Calculations with r2SCAN+rVV10, carried out in the unnamed code, provided the volume per atom, density and band gap of the 8 crystals of space group R-3 given in the table.

```
crystal    volume per atom (Å³)  density (g/cm³)  band gap (eV)
MgSiO3                      8.7             3.83            7.1
Y2ZnNiO6                   10.6             6.24            1.6
Mg3TeO6                    10.9             4.50            4.0
ZnSnO3                     11.3             6.83            2.2
NiPt2Se6                   19.9             8.55            0.0
AgBiP2Se6                  25.7             5.52            1.6
MnGeTe3                    28.4             5.96            0.0
SiSbTe3                    32.4             5.46            0.7
```

The volume per atom ranges from 8.7 Å³ for MgSiO3 to 32.4 Å³ for SiSbTe3. The volumes per atom and band gaps in the table are broadly anticorrelated: crystals with a larger volume per atom mostly show a smaller band gap. This trend is not followed by ZnSnO3 and Y2ZnNiO6. For ZnSnO3, the volume per atom is 11.3 Å³ and the band gap is 2.2 eV, while for Y2ZnNiO6 they are 10.6 Å³ and 1.6 eV. Thus the volume per atom of ZnSnO3 is larger, but its band gap is larger. The mean volume per atom amounts to 10.4 Å³ for the 4 crystals that contain oxygen and to 26.6 Å³ for all other crystals in the table.